## Work function and maximum atomic spin moment computed for a set of films with (001) faces

The table below lists the work function and maximum atomic spin moment of 12 films with (001) faces, all calculated with LDA in SIESTA 5.4.2. Before these calculations, all structures had been relaxed with PBE.

| crystal | crystal structure | film | work function (eV) | max. spin moment of an atom (μB) |
|---|---|---|---|---|
| MnS2(001) | Pa-3 | 11.0 Å | 5.1 | 3.07 |
| MnB(001) | Pnma | 6.2 Å | 4.9 | 2.48 |
| FeSiO3(001) | C2/c | 7.5 Å | 5.3 | 3.76 |
| Co3Ir2(001) | Immm | 19.4 Å | 4.9 | 1.56 |
| MnP(001) | Pnma | 8.8 Å | 5.0 | 2.22 |
| Fe2Au3(001) | – | 10 Å, Fe at the surface | 4.0 | 3.11 |
| Fe2Ni3(001) | Immm | 6.3 Å | 4.6 | 2.69 |
| MnFe2CoNi2(001) | P2/m | 6.1 Å | 4.9 | 3.14 |
| Ni(001) | fcc | 10.6 Å | 5.0 | 0.71 |
| CoAs(001) | Pnma | 8.8 Å | 5.0 | 0.00 |
| Ni3Pt(001) | C2/m | 8.5 Å | 5.4 | 0.76 |
| Fe(001) | bcc | 18.4 Å | 3.8 | 3.06 |

The largest maximum atomic spin moment belongs to FeSiO3(001), with 3.76 μB, and the smallest maximum atomic spin moment to CoAs(001), with 0.00 μB. As far as this table goes, the work function and the maximum atomic spin moment are not related in any obvious way. For the 5 entries that contain iron, the mean maximum atomic spin moment comes to 3.15 μB. For all other entries it is 1.54 μB.